Here are formation energy and elastic constant C11 for 8 crystals of space group R3m. The calculations used PBEsol and were carried out in GPAW. The mean atomic mass follows directly from the formula of each crystal.

```
crystal	formation energy (eV/atom)	C11 (GPa)	mean atomic mass (u)
GeSnTeSe	-0.263	97	99
Cd2PI	-0.267	68	96
MnCdTeSe	-0.220	72	93
Cs2TeBr3Cl3	-1.338	20	82
MgSnSeS	-0.850	102	64
Si6SnPb	0.205	132	62
Zn2SeS	-0.737	121	60
InBAsP	0.123	129	58
```

The elastic constants C11 mostly run against the mean atomic masses. A crystal with a higher mean atomic mass usually has a lower elastic constant C11. GeSnTeSe and Cs2TeBr3Cl3 are one exception to this. The mean atomic mass of GeSnTeSe is higher (99 u against 82 u). Its elastic constant C11 is higher (97 GPa against 20 GPa). The elastic constant C11 ranges from 20 GPa for Cs2TeBr3Cl3 to 132 GPa for Si6SnPb.

Not every crystal listed here is known to be synthesizable. Some are hypothetical.